### Computed elastic constant C44, formation energy, minimum optical phonon frequency and mean nearest-neighbour distance across crystals of three elements

For 13 crystals of three elements I computed the elastic constant C44, formation energy, minimum optical phonon frequency and mean nearest-neighbour distance with PET-MAD-S 1.6 in UPET, and the results are collected in the table below.

\begin{tabular}{lrrrrr}
\hline
crystal & structure & C44 (GPa) & formation energy (eV/atom) & min. optical phonon at Γ (cm⁻¹) & mean nearest-neighbour distance (Å) \\
\hline
ZnPb3Te4 & R-3m & 20.34 & -0.4294 & -37 & 3.138 \\
Y4GaSb & R-3m & 15.37 & -0.5954 & 63 & 3.016 \\
SiSnPb3 & R3m & 13.77 & 0.2921 & 17 & 2.788 \\
LiAlSn & half-Heusler & 46.94 & -0.2322 & 261 & 2.780 \\
NbGaBr6 & R-3 & 7.03 & -1.0166 & -39 & 2.601 \\
ScAuSe2 & P3m1 & 7.77 & -1.0522 & 72 & 2.585 \\
Mg4CdSe5 & R3m & 15.39 & -1.3299 & 31 & 2.583 \\
Al6Cu2Ru & P-3m1 & 46.57 & -0.2658 & 91 & 2.501 \\
InCuSe2 & P-4m2 & 30.23 & -0.5545 & 54 & 2.473 \\
LaRuC & P4/nmm & 31.84 & -0.0916 & 69 & 2.422 \\
RuSiGe & P4/nmm & 62.58 & -0.2613 & 103 & 2.421 \\
Ge3SnSe8 & P-4 & 21.06 & -0.3285 & 42 & 2.386 \\
Ti2Si3C5 & R3m & 73.86 & -0.2512 & 103 & 1.913 \\
\hline
\end{tabular}

As a rough rule in this table, the minimum optical phonon frequency is higher for crystals whose elastic constant C44 is higher, although not every pair follows it. One pair that goes against the trend is ZnPb3Te4 and ScAuSe2. The elastic constant C44 is 20.34 GPa for ZnPb3Te4 and 7.77 GPa for ScAuSe2, while the minimum optical phonon frequency is -37 cm⁻¹ and 72 cm⁻¹, so the minimum optical phonon frequency of ZnPb3Te4 is lower despite its higher elastic constant C44. The same happens with Ge3SnSe8 and Y4GaSb, where Ge3SnSe8 has a higher elastic constant C44 of 21.06 GPa against 15.37 GPa for Y4GaSb and still ends up with a lower minimum optical phonon frequency, 42 cm⁻¹ as opposed to 63 cm⁻¹.

The phonon frequencies are given with a sign convention in which imaginary values appear as negative numbers. If you see one, the structure is not stable in the form shown.